Calculations with PBEsol in VASP 6.6.1 supply the electronic permittivity, volume per atom and lattice parameter c of 6 crystals of space group P3m1 that contain antimony, which the following table sets side by side. The formula alone fixes the mean atomic mass, so this column is not a computed result.

```
crystal     electronic relative permittivity  volume per atom (Å³)  mean atomic mass (u)  c (Å)
Ca2SbCl                                 5.67                33.109                  59.3   7.30
Ca2SbI                                  5.93                37.742                  82.2   8.04
B3SbAsP                                10.36                14.331                  43.3   8.44
B3SbAs2                                10.52                15.066                  50.7   8.56
NaLi5Sb2                                8.33                20.896                  37.7   8.67
Cs3BiSbBr9                              4.37                37.403                 103.5   9.72
```

B3SbAs2 has the highest electronic permittivity in the table, 10.52, while Cs3BiSbBr9 has the lowest, 4.37. Where the volume per atom is larger, the electronic permittivity tends to be lower. The trend does not hold for Ca2SbI and Ca2SbCl. The volume per atom of Ca2SbI (37.742 Å³) exceeds that of Ca2SbCl (33.109 Å³), while the electronic permittivity of Ca2SbI (5.93) is higher than the 5.67 of Ca2SbCl.